## Crystals of space group R-3c that contain selenium: formation energy and lattice parameter a

For 10 crystals of space group R-3c that contain selenium we have calculated the formation energy and lattice parameter a with PBE, using VASP 6.6.1, and the results are collected in the following table.

```
crystal     formation energy (eV/atom)  a (Å)
Ag3BSe3                          -0.05  10.79
AlInSe3                          -0.51   6.80
LiBiSe3                          -0.24   7.75
ScInSe3                          -0.99   6.97
LaGaSe3                          -1.10   7.36
LuScSe3                          -1.49   7.19
GaInSe3                          -0.31   6.90
In2Se3                           -0.47   7.01
Er3V2Se8                         -1.46   9.00
Sm3V2Se6S2                       -1.57   8.91
```

The lattice parameter a ranges from 6.80 Å for AlInSe3 up to 10.79 Å for Ag3BSe3. Within this set of crystals, the formation energy and the lattice parameter a vary without any clear connection between them.